# Comparing crystals that contain platinum by maximum zone-centre phonon frequency without LO shift and minimum direct gap

None of the numbers below were measured. The maximum zone-centre phonon frequency without LO shift and minimum direct gap of these 18 crystals that contain platinum were calculated with PBEsol in Quantum ESPRESSO. One property here is not a result of the calculations at all: the mean atomic mass follows from the formula alone.

```
crystal         structure  max. phonon at Γ, no LO shift (cm⁻¹)  mean atomic mass (u)  minimum direct gap (eV)
Li2PtH6             Fm-3m                                  2138                    24                      4.3
K2PtH4             I4/mmm                                  2057                    40                      2.7
Cs2PtC2             P-3m1                                  1815                    97                      1.2
K2PtC2              P-3m1                                  1813                    59                      0.9
Rb2PtF6             Fm-3m                                   578                    53                      2.7
Ag2PtF6             P-3m1                                   547                    58                      1.9
Rb2Pt3S4             Fmmm                                   391                    98                      1.4
NaPt2S3              R-3m                                   356                    85                      1.0
K2PtCl6             Fm-3m                                   346                    54                      1.7
Ti4PdPt3Ge4         P-43m                                   290                    98                      0.9
TiPtGe       half-Heusler                                   248                   105                      1.8
K2PtBr6            P4/mnc                                   237                    84                      1.4
TiPtSn       half-Heusler                                   217                   121                      1.5
ZrPtGe       half-Heusler                                   213                   120                      1.9
Rb2PtI6             Fm-3m                                   184                   125                      0.3
K2PtI6             P4/mnc                                   184                   115                      0.8
LaPtSb       half-Heusler                                   155                   152                      0.3
K2Pt         antifluorite                                   121                    91                      1.5
```

A higher mean atomic mass mostly comes with a lower maximum zone-centre phonon frequency without LO shift. Not every crystal fits. Cs2PtC2 has a mean atomic mass of 97 u and K2PtCl6 one of 54 u, so the mean atomic mass of Cs2PtC2 is higher. Yet the maximum zone-centre phonon frequency without LO shift of Cs2PtC2 is higher: 1815 cm⁻¹ against 346 cm⁻¹. The same thing happens with TiPtSn and K2Pt. With 121 u, TiPtSn has the higher mean atomic mass of the two (K2Pt has 91 u), and still its maximum zone-centre phonon frequency without LO shift is higher, at 217 cm⁻¹ against 121 cm⁻¹ for K2Pt. The mean atomic mass barely differs between Cs2PtC2 (97 u) and Ti4PdPt3Ge4 (98 u), but the maximum zone-centre phonon frequency without LO shift clearly does, at 1815 cm⁻¹ and 290 cm⁻¹.